The following table gathers calculated density of states near the Fermi level, transverse speed of sound, minimum optical phonon frequency and lattice parameter c for 6 crystals of space group P-4m2 that contain lead. The calculations were performed in VASP at the PBEsol level.

<table>
<tr><th>crystal</th><th>DOS within 0.2 eV of the Fermi level (states/eV per atom)</th><th>transverse speed of sound (km/s)</th><th>min. optical phonon at Γ (cm⁻¹)</th><th>c (Å)</th></tr>
<tr><td>Si3Pb</td><td>0.067</td><td>2.735</td><td>71.72</td><td>5.8548</td></tr>
<tr><td>CdPbP2</td><td>0.101</td><td>1.974</td><td>47.26</td><td>5.9451</td></tr>
<tr><td>Ge3Pb</td><td>0.121</td><td>2.085</td><td>47.04</td><td>6.0738</td></tr>
<tr><td>SiSn2Pb</td><td>0.130</td><td>1.833</td><td>31.08</td><td>6.4556</td></tr>
<tr><td>GeSn2Pb</td><td>0.153</td><td>1.718</td><td>30.44</td><td>6.4776</td></tr>
<tr><td>GeSnPb2</td><td>0.203</td><td>1.488</td><td>20.50</td><td>6.5386</td></tr>
</table>

At 2.735 km/s, the transverse speed of sound of Si3Pb is the highest in the table, whereas that of GeSnPb2, at 1.488 km/s, is the lowest. On the whole, crystals with a higher minimum optical phonon frequency also have a higher transverse speed of sound, though the tendency is not without exceptions. The tendency does not hold for CdPbP2 and Ge3Pb. Although the minimum optical phonon frequency of CdPbP2 is higher (47.26 cm⁻¹ as against 47.04 cm⁻¹), its transverse speed of sound of 1.974 km/s is lower than the 2.085 km/s of Ge3Pb. Those crystals that contain tin, 3 in number, average 1.680 km/s in transverse speed of sound, whereas the rest average 2.265 km/s.